**On the formation energy and shear modulus of crystals of space group Pm**

The following table contains the formation energy and shear modulus of 10 crystals of space group Pm. These values were obtained by calculation with PET-OMat-S, run in UPET. The mean atomic mass was determined from the chemical formula and not from the calculations.

| crystal | formation energy (eV/atom) | shear modulus (GPa) | mean atomic mass (u) |
|---|---|---|---|
| ZrPt7Si5Ge3 | −0.5685 | 39.99 | 113.4 |
| Sc4AlInN6 | −1.4039 | 123.52 | 33.8 |
| GeSn2C | 0.4897 | 15.66 | 80.5 |
| HfNb3Si4 | −0.6395 | 103.16 | 71.2 |
| Y2Sc5InN8 | −1.6032 | 121.48 | 39.3 |
| AlGaIn2Sb2As2 | −0.1837 | 25.30 | 90.0 |
| ZrTiSiGe | −0.7505 | 77.07 | 60.0 |
| Pb8Te3SeS4 | −0.4829 | 16.80 | 140.5 |
| HfTa2W3C6 | −0.2767 | 157.72 | 97.0 |
| Ni3Au3Sn2 | −0.0474 | 23.25 | 125.6 |

On the whole, where the shear modulus was higher, the formation energy was lower. One exception was HfTa2W3C6, whose shear modulus of 157.72 GPa was higher than the 77.07 GPa of ZrTiSiGe, while its formation energy, −0.2767 eV/atom, was higher than that of ZrTiSiGe, −0.7505 eV/atom.